Computed formation energy, band gap and mean nearest-neighbour distance across crystals of four elements

Table of formation energy, band gap and mean nearest-neighbour distance, calculated with rSCAN in VASP, covering 13 crystals of four elements.

| crystal | structure | formation energy (eV/atom) | band gap (eV) | mean nearest-neighbour distance (Å) |
|---|---|---|---|---|
| NaLaTi2O6 | Fm-3m | -3.352 | 2.21 | 2.099 |
| Ba2TaAlO6 | P4/mmm | -3.255 | 1.19 | 2.137 |
| GaHgSbSe | R3m | -0.295 | 0.00 | 2.563 |
| TiVSiGe | Pmm2 | -0.326 | 0.00 | 2.586 |
| Sr2NbSnO6 | P4/mmm | -2.749 | 0.00 | 2.198 |
| Al2GaInP4 | R3m | -0.578 | 1.53 | 2.381 |
| WMoSb2P2 | Cm | -0.075 | 0.00 | 2.483 |
| Li2MgC2O6 | R-3 | -2.142 | 5.16 | 1.484 |
| Mg2ZrSnO6 | Fm-3m | -2.263 | 1.60 | 2.170 |
| AlBSbAs | R3m | 0.285 | 0.00 | 2.330 |
| Ta4Fe4BiSb3 | P-43m | -0.087 | 1.03 | 2.564 |
| Sr2ScNbO6 | Pmm2 | -3.404 | 1.74 | 2.103 |
| AlCuIrRu | P4mm | -0.209 | 0.00 | 2.527 |

The mean nearest-neighbour distance broadly runs against the band gap: a larger band gap usually comes with a smaller mean nearest-neighbour distance. The trend fails for Ta4Fe4BiSb3 and Sr2NbSnO6. Although the band gap of Ta4Fe4BiSb3 is larger (1.03 eV, against 0.00 eV), its mean nearest-neighbour distance is larger, at 2.564 Å against 2.198 Å. Range of mean nearest-neighbour distance: from 1.484 Å for Li2MgC2O6 up to 2.586 Å for TiVSiGe.